# Computed values for point defects in crystals that contain molybdenum: distance to the site's neighbours, change in volume per atom and density of states near the Fermi level

The table summarizes HSE06 results from the unnamed code for the distance to the site's neighbours, change in volume per atom and density of states near the Fermi level of 9 point defects in crystals that contain molybdenum.

```
crystal,crystal structure,defect,mean distance to neighbours (Å),change in volume (%),DOS within 0.4 eV of the Fermi level (states/eV per atom)
MoN,P6_3/mmc,25% Na,2.43,4.83,0.1
Al5Mo,R-3c,"Ni-doped, cell of 48 atoms",2.72,-0.61,0.1
MoSi2,I4/mmm,"V-doped, cell of 27 atoms",2.57,-0.68,0.2
MoP,WC type,"Cd-doped, cell of 36 atoms",2.58,1.92,0.3
Mo3Sn,Pm-3n,"Al-doped, cell of 32 atoms",2.77,-1.06,0.4
Mo5Si3,I4/mcm,"Ga-doped, cell of 32 atoms",2.59,0.59,0.5
GaMo2C,P6_3/mmc,"Sn-doped, cell of 32 atoms",2.94,1.50,0.5
Mo,bcc,1.85% Sr,2.82,0.98,0.5
PtMo3,Pm-3n,"Au-doped, cell of 32 atoms",2.79,0.33,0.8
```

Looking down the table, the crystals with a higher density of states near the Fermi level mostly show a larger distance to the site's neighbours as well. Not every crystal follows this pattern. Compare Cd-doped MoP and Ni-doped Al5Mo, whose density of states near the Fermi level values are 0.3 states/eV per atom and 0.1 states/eV per atom, respectively. Although the density of states near the Fermi level of Cd-doped MoP is higher, its distance to the site's neighbours (2.58 Å) is smaller than that of Ni-doped Al5Mo (2.72 Å). Ga-doped Mo5Si3 and Al-doped Mo3Sn also go against the tendency. With 0.5 states/eV per atom, Ga-doped Mo5Si3 has the higher density of states near the Fermi level of the two (Al-doped Mo3Sn: 0.4 states/eV per atom), but its distance to the site's neighbours of 2.59 Å is smaller than the 2.77 Å found for Al-doped Mo3Sn. The largest distance to the site's neighbours in the table belongs to Sn-doped GaMo2C (2.94 Å), and the smallest to MoN with 25% Na (2.43 Å).